Volume per atom and c-axis phonon-limited electron mobility at 300 K of crystals that contain sulfur

For 11 crystals that contain sulfur we computed the volume per atom and c-axis phonon-limited electron mobility at 300 K with PBEsol in Quantum ESPRESSO 7.5, and the results are collected in the table. Mobilities combine HSE06 bands (VASP) with GGA electron–phonon couplings (Quantum ESPRESSO).

| crystal | structure | volume per atom (Å³) | c-axis phonon-limited electron mobility at 300 K (cm²/(V s)) |
|---|---|---|---|
| BaS3 | P-42_1m | 23.8 | 14 |
| AlAgS2 | P3m1 | 17.9 | 41 |
| SiS2 | I-42d | 21.7 | 150 |
| MgCdSeS | P3m1 | 25.3 | 254 |
| MgCdS2 | R3m | 23.6 | 261 |
| CdZnS2 | P-4m2 | 21.8 | 401 |
| CdZnS2 | P3m1 | 21.9 | 401 |
| BeHgS2 | R3m | 19.2 | 401 |
| CdS | NiAs type | 20.1 | 450 |
| Zn2TeS | P3m1 | 23.4 | 483 |
| Zn2SeS | P3m1 | 20.7 | 506 |

Sorted from the highest c-axis phonon-limited electron mobility at 300 K to the lowest c-axis phonon-limited electron mobility at 300 K, the list starts with Zn2SeS at 506 cm²/(V s) and ends with BaS3 at 14 cm²/(V s). The c-axis phonon-limited electron mobility at 300 K does not follow the volume per atom in any clear way across these crystals.